## Crystals of space group I4mm compared by maximum zone-centre phonon frequencies without LO shift

The table lists maximum zone-centre phonon frequencies without LO shift for 16 crystals of space group I4mm, calculated with MACE-MPA-0 in MACE. The column for mean atomic mass is taken from the formula, not from the calculations.

```
crystal	mean atomic mass (u)	max. phonon at Γ, no LO shift (cm⁻¹)
HfRuPb2O6	79.0	752.39
ScIrSi3	64.3	405.90
Ca3HfSnO7	44.1	763.89
LaLuMgS4	66.6	516.09
MgTi2PbO6	42.3	817.48
LaIrGe3	109.8	244.82
SrTi2PbO6	48.7	793.45
BaCaRuO4	48.9	578.04
BaNi2SiPb	98.0	327.13
SrLaScO4	47.9	598.12
Ti2SnN2O	43.1	607.97
Al2CoNiRu	54.5	343.38
SrLaGaO4	51.5	596.99
CoNi2Mo2	73.6	231.59
Ca3ZrHfO7	41.8	787.13
Sr3HfTiO7	50.1	701.76
```

- The highest maximum zone-centre phonon frequency without LO shift in the table belongs to MgTi2PbO6, at 817.48 cm⁻¹. At the other end is CoNi2Mo2, with 231.59 cm⁻¹.
- The mean atomic mass and the maximum zone-centre phonon frequency without LO shift tend to move in opposite directions: a higher mean atomic mass usually comes with a lower maximum zone-centre phonon frequency without LO shift.
- The tendency does not hold for HfRuPb2O6 and BaCaRuO4. The mean atomic mass of HfRuPb2O6 is higher, at 79.0 u against 48.9 u, but its maximum zone-centre phonon frequency without LO shift is higher: 752.39 cm⁻¹ against 578.04 cm⁻¹.
- A mean maximum zone-centre phonon frequency without LO shift of 699.72 cm⁻¹ holds for the 10 crystals that contain oxygen, compared with 344.82 cm⁻¹ for the others.